We calculate the density and elastic constant C12 of 8 crystals that contain silver with PBEsol, using the unnamed code, and collect the results below. The formula alone sets the mean atomic mass, so this column is not a calculated result.

| crystal | mean atomic mass (u) | density (g/cm³) | C12 (GPa) |
|---|---|---|---|
| LiAgB2Se4 (I-4) | 56.54 | 5.21 | 50 |
| Al3NiAg2 (P4/mmm) | 59.23 | 6.80 | 116 |
| La6InAg (P-6m2) | 132.02 | 7.37 | 35 |
| AgSn3 (P-6m2) | 116.00 | 8.08 | 59 |
| In2AgAuO4 (P-6m2) | 74.81 | 8.49 | 78 |
| TiCu4Ag (F-43m) | 68.32 | 8.76 | 118 |
| ZnNiAg2 (P4/mmm) | 84.95 | 9.95 | 122 |
| AgMo3 (P4/mmm) | 98.93 | 10.45 | 189 |

A higher elastic constant C12 usually goes with a higher density in this set. Al3NiAg2 and AgSn3 go the other way. Al3NiAg2 has the higher elastic constant C12, 116 GPa against 59 GPa, and still its density is lower, 6.80 g/cm³ against 8.08 g/cm³. The elastic constant C12 ranges from 35 GPa for La6InAg up to 189 GPa for AgMo3.